### Mean nearest-neighbour distance, density and formation energy in a set of crystals that contain chlorine

I calculated the mean nearest-neighbour distance, density and formation energy of 8 crystals that contain chlorine with MACE-MPA-0 in MACE and list the results in the table below. I list the mean atomic mass for reference. It follows from the chemical formula rather than from the calculations.

```
crystal	mean nearest-neighbour distance (Å)	density (g/cm³)	mean atomic mass (u)	formation energy (eV/atom)
Rb3Ca2Cl7 (I4/mmm)	2.890	2.417	48.7	-2.31
Rb2LiLuCl6 (R-3m)	2.774	3.257	56.6	-2.22
CsLiCl2 (P4/nmm)	2.721	2.961	52.7	-2.00
Rb2SnCl6 (P4/mnc)	2.704	2.911	55.8	-1.62
Rb2MnAuCl6 (P-3m1)	2.755	3.673	63.6	-1.31
Cs4Bi3Cl3 (Cm)	3.240	4.163	126.5	-1.13
Tl3ICl2 (P-6m2)	3.342	5.846	135.2	-0.99
Cd2AsCl (P3m1)	2.651	4.362	83.8	-0.41
```

At the upper end of the formation energy values lies Cd2AsCl with -0.41 eV/atom. At the lower end lies Rb3Ca2Cl7 with -2.31 eV/atom. As a rule, though not without exceptions, the crystals with a higher density are also those whose formation energy is higher. An exception: Rb2LiLuCl6 has a higher density than Rb2SnCl6 (3.257 g/cm³ against 2.911 g/cm³), yet its formation energy of -2.22 eV/atom is lower than the -1.62 eV/atom of Rb2SnCl6. The 4 crystals that contain rubidium have a mean formation energy of -1.87 eV/atom, against -1.13 eV/atom for the rest.